### Crystals of space group P6_3mc: computed formation energy, band gap, volume per atom and effective electron mass

The table lists the formation energy, band gap, volume per atom and effective electron mass of 7 crystals of space group P6_3mc, which we calculate with PBEsol in VASP.

| crystal | formation energy (eV/atom) | band gap (eV) | volume per atom (Å³) | electron mass (mₑ) |
|---|---|---|---|---|
| RbCdI3 | -1.09 | 1.767 | 40.598 | 0.619 |
| RbCdBr3 | -1.35 | 2.684 | 32.685 | 0.296 |
| K5AuAsP | -0.40 | 0.453 | 32.633 | 0.256 |
| MgSn4O5 | -1.31 | 0.385 | 17.822 | 0.621 |
| SiCO4 | -1.78 | 5.847 | 13.374 | 0.641 |
| In2BN3 | 0.13 | 0.381 | 12.242 | 0.079 |
| Sc2BN3 | -1.08 | 2.215 | 11.644 | 0.400 |

SiCO4 has the largest band gap in the table (5.847 eV), and In2BN3 has the smallest band gap (0.381 eV). Sorting by formation energy, we find that the band gap mostly falls as the formation energy rises. Sc2BN3 departs from this tendency. Its formation energy is higher than that of MgSn4O5 (-1.08 eV/atom against -1.31 eV/atom), but its band gap is larger (2.215 eV against 0.385 eV). The method PBEsol tends to yield band gaps smaller than those found in measurements.